This table collects 14 point defects in crystals that contain strontium. Their maximum gap near the Fermi level and maximum atomic spin moment were calculated with CP2K 2026.2 at the PBEsol level. Before these calculations, the crystal structures had been relaxed with r2SCAN.

\begin{tabular}{lrrrr}
\hline
crystal & crystal structure & defect & max. gap near the Fermi level (eV) & max. spin moment of an atom (μB) \\
\hline
SrClF & P4/nmm & Te-doped, cell of 24 atoms & 3.9 & 0.76 \\
SrWO4 & I4\_1/a & V-doped, cell of 24 atoms & 3.6 & 0.25 \\
SrF2 & fluorite & In-doped, cell of 24 atoms & 3.6 & 0.87 \\
SrHfO3 & Cmcm & 8.33\% N & 2.3 & 0.84 \\
Sr4SnO6 & R-3c & Sb-doped, cell of 44 atoms & 2.3 & 0.39 \\
SrCaOsH6 & F-43m & Re-doped, cell of 36 atoms & 1.9 & 1.03 \\
Sr3AsBr3 & Pm-3m & Br-on-As antisite, cell of 28 atoms & 1.7 & 0.00 \\
BaSrO2 & P-6m2 & P-doped, cell of 36 atoms & 1.4 & 0.65 \\
SrBi2O6 & P-31m & Ge-doped, cell of 27 atoms & 1.3 & 0.16 \\
Sr3GeO5 & P-43m & Bi-doped, cell of 36 atoms & 1.2 & 0.25 \\
SrTiO3 & I4/mcm & Ir-doped, cell of 40 atoms & 0.9 & 0.57 \\
BaSrTi2O6 & P4mm & 16.7\% N & 0.8 & 0.80 \\
Sr2MnO4 & I4/mmm & Ga-doped, cell of 28 atoms & 0.7 & 2.66 \\
Sr2ZnN2 & I4/mmm & Bi-doped, cell of 25 atoms & 0.5 & 0.49 \\
\hline
\end{tabular}

The largest maximum atomic spin moment in this set belongs to Ga-doped Sr2MnO4 (2.66 μB). The smallest belongs to the Br-on-As antisite in Sr3AsBr3 (0.00 μB). If you compare maximum atomic spin moment with maximum gap near the Fermi level row by row, no consistent trend shows up.